Below are the band gap, mean nearest-neighbour distance, effective hole mass and formation energy of 7 crystals that contain magnesium. Each value was computed with LDA in GPAW.

| crystal | structure | band gap (eV) | mean nearest-neighbour distance (Å) | hole mass (mₑ) | formation energy (eV/atom) |
|---|---|---|---|---|---|
| Ca2MgCd3Sb4 | Cm | 0.310 | 2.88 | 0.15 | -0.5484 |
| MgZn2Se3 | I-4m2 | 1.613 | 2.44 | 0.30 | -0.8467 |
| MgGeN2 | Pna2_1 | 3.022 | 1.90 | 0.59 | -0.8619 |
| MgBeHgS3 | P3m1 | 1.280 | 2.26 | 0.55 | -0.8791 |
| Mg2PI | R-3m | 0.746 | 2.70 | 0.37 | -0.9307 |
| MgGeO3 | R-3 | 4.179 | 1.89 | 1.99 | -2.5051 |
| MgHfB2O6 | R-3 | 4.863 | 1.51 | 2.08 | -3.1581 |

As a rule, a larger band gap goes with a smaller mean nearest-neighbour distance, though not in every case. Compare MgZn2Se3 (band gap 1.613 eV, mean nearest-neighbour distance 2.44 Å) with MgBeHgS3 (band gap 1.280 eV, mean nearest-neighbour distance 2.26 Å). The band gap is larger for MgZn2Se3, but the mean nearest-neighbour distance is larger, contrary to the tendency. The mean nearest-neighbour distance ranges from 1.51 Å for MgHfB2O6 to 2.88 Å for Ca2MgCd3Sb4.